### Computed longitudinal speed of sound, transverse speed of sound and shear modulus for crystals that contain copper

We calculated the longitudinal speed of sound, transverse speed of sound and shear modulus of 15 crystals that contain copper with MACE-MPA-0, using MACE, and collected the results in this table.

```
crystal              longitudinal speed of sound (km/s)  transverse speed of sound (km/s)  shear modulus (GPa)
CuSn4 (Ccce)                                        2.9                              1.14                 9.45
CuBr (zinc blende)                                  3.3                              1.54                11.91
Ba2Cu2O3 (C2/m)                                     3.7                              1.79                15.56
ScInCu2S4 (P222_1)                                  4.6                              2.04                16.48
CuPSe (Pnma)                                        4.0                              1.93                18.09
Mn2In8CuAg (P422)                                   3.2                              1.61                19.96
Al4Ni3Cu3Ag2 (P3m1)                                 4.7                              1.99                28.09
Zn2CuO3 (P6_3mc)                                    5.5                              2.27                28.25
Co2CuTe4 (spinel)                                   3.9                              2.03                30.41
Cu2Si (P-62m)                                       4.9                              2.14                31.97
Ti2AlNiCu12 (Fmm2)                                  5.1                              2.47                47.45
ZnCuSn2O6 (R3)                                      6.0                              2.70                48.10
VCu3 (Pmmn)                                         5.0                              2.55                51.59
Ti3Al2Cu2 (I4mm)                                    6.4                              3.42                60.49
NiCu2Ru (Pmm2)                                      5.1                              2.57                64.13
```

The highest shear modulus in the table belongs to NiCu2Ru, at 64.13 GPa, and the lowest shear modulus belongs to CuSn4, at 9.45 GPa. On the whole, a higher transverse speed of sound goes along with a higher shear modulus in this table. Compare ScInCu2S4 with Mn2In8CuAg. Although the transverse speed of sound of ScInCu2S4 is higher (2.04 km/s against 1.61 km/s), its shear modulus is lower, at 16.48 GPa against 19.96 GPa. The 3 crystals that contain nickel have a mean shear modulus of 46.56 GPa, the others one of 28.52 GPa.

Keep in mind that these results say nothing about whether each crystal can be made. Some are known only from calculations.